This table gives calculated values of the elastic constant C44 and mean nearest-neighbour distance for 9 crystals of space group R3 that contain oxygen. All values come from PBEsol calculations run in the unnamed plane-wave code.

```
crystal     C44 (GPa)  mean nearest-neighbour distance (Å)
ScAlGaInO6      87.23                                 1.95
Ni3SeO6         77.30                                 1.91
ScAlIn2O6       75.08                                 1.99
HfTiZn2O6       74.76                                 1.95
Sc2GaInO6       73.30                                 2.02
LaScFeBiO6      53.51                                 2.07
MgZnSn2O6       49.38                                 2.04
ZnIn2SnO6       49.31                                 2.05
LaSc2RuO6       43.74                                 2.06
```

On the whole, the mean nearest-neighbour distance falls as the elastic constant C44 rises: where the elastic constant C44 is higher, the mean nearest-neighbour distance is mostly smaller. One exception is LaScFeBiO6, whose elastic constant C44 of 53.51 GPa is higher than the 49.31 GPa of ZnIn2SnO6, whilst its mean nearest-neighbour distance, 2.07 Å, is larger than 2.05 Å. The largest mean nearest-neighbour distance in the table belongs to LaScFeBiO6 and the smallest mean nearest-neighbour distance to Ni3SeO6.